## Computed change in volume per atom, maximum gap near the Fermi level and distance to the site's neighbours for point defects in crystals that contain tantalum

What follows are the calculated change in volume per atom, maximum gap near the Fermi level and distance to the site's neighbours of 7 point defects in crystals that contain tantalum. The method was r2SCAN, and the program was the unnamed code.

\begin{tabular}{lrrrrr}
\hline
crystal & crystal structure & defect & change in volume (\%) & max. gap near the Fermi level (eV) & mean distance to neighbours (Å) \\
\hline
ScTaO4 & P2/c & 12.5\% Hf & 0.832 & 4.542 & 2.082 \\
GdTaO4 & C2/c & 12.5\% F & 2.057 & 3.713 & 2.159 \\
Ta2O5 & Pmmn & 25\% Lu & 3.044 & 2.170 & 2.171 \\
TaNb2N3 & Cm & 25\% W & -0.530 & 0.611 & 2.196 \\
TaNO & C2/m & Na-doped, cell of 48 atoms & 3.478 & 1.336 & 2.524 \\
TaBiO4 & P-1 & Se-doped, cell of 24 atoms & 5.536 & 2.351 & 2.555 \\
TaNbP2 & Pc & Se-doped, cell of 32 atoms & 0.628 & 0.306 & 2.592 \\
\hline
\end{tabular}

The distance to the site's neighbours and the maximum gap near the Fermi level mostly pull in opposite directions. A larger distance to the site's neighbours usually comes with a smaller maximum gap near the Fermi level. Compare Se-doped TaBiO4 with TaNb2N3 with 25% W. The distance to the site's neighbours is 2.555 Å for Se-doped TaBiO4 and 2.196 Å for TaNb2N3 with 25% W. The maximum gap near the Fermi level is 2.351 eV for Se-doped TaBiO4 and 0.611 eV for TaNb2N3 with 25% W. So Se-doped TaBiO4 has the larger distance to the site's neighbours but the larger maximum gap near the Fermi level.